## Electron affinity, ionisation energy and band gap of films with (100) faces that contain tin

11 films with (100) faces that contain tin. Columns: electron affinity, ionisation energy and band gap. Values calculated with PBEsol, run in Quantum ESPRESSO 7.5.

```
crystal          crystal structure                    film  electron affinity (eV)  ionisation energy (eV)  band gap (eV)
BaSrTiSnO6(100)                I-4                  11.3 Å                    3.60                     6.1            2.5
SiSn(100)                     Ama2         8.4 Å, H-capped                    3.61                     4.6            1.0
LiSnSb(100)                 Cmc2_1                   6.4 Å                    3.65                     4.0            0.3
SnPb4Se5(100)               I4/mmm                   8.6 Å                    3.75                     4.5            0.7
Mg2Sn3O8(100)                 C2/m                   9.9 Å                    3.86                     6.5            2.7
ZnSn2O3(100)                  C2/m                   4.4 Å                    3.89                     4.8            0.9
Cs2SnBrCl5(100)               I4mm                  14.8 Å                    4.70                     7.0            2.3
Hf3Sn2O10(100)                   –  9 Å, Sn at the surface                    5.05                     5.6            0.5
Zn2GeSn2O8(100)               C2/m                  10.4 Å                    5.34                     7.3            1.9
VSnO4(100)                    Cmmm                  13.0 Å                    6.31                     6.5            0.2
GeSnO4(100)                 Pmn2_1                   4.6 Å                    6.60                     6.8            0.2
```

- Of all entries, GeSnO4(100) has the largest electron affinity and BaSrTiSnO6(100) the smallest (6.60 eV and 3.60 eV).
- In most rows a larger electron affinity goes with a higher ionisation energy.
- Counterexample: electron affinity of SnPb4Se5(100) is larger than that of BaSrTiSnO6(100) (3.75 eV, 3.60 eV), yet the ionisation energy of SnPb4Se5(100) is lower (4.5 eV, 6.1 eV).
- Electron affinity is almost the same for Mg2Sn3O8(100) and ZnSn2O3(100), 3.86 eV and 3.89 eV. Ionisation energy differs clearly: 6.5 eV and 4.8 eV.
- Averaged over the 7 crystals that contain oxygen, the electron affinity is 4.95 eV. Over the rest it is 3.93 eV.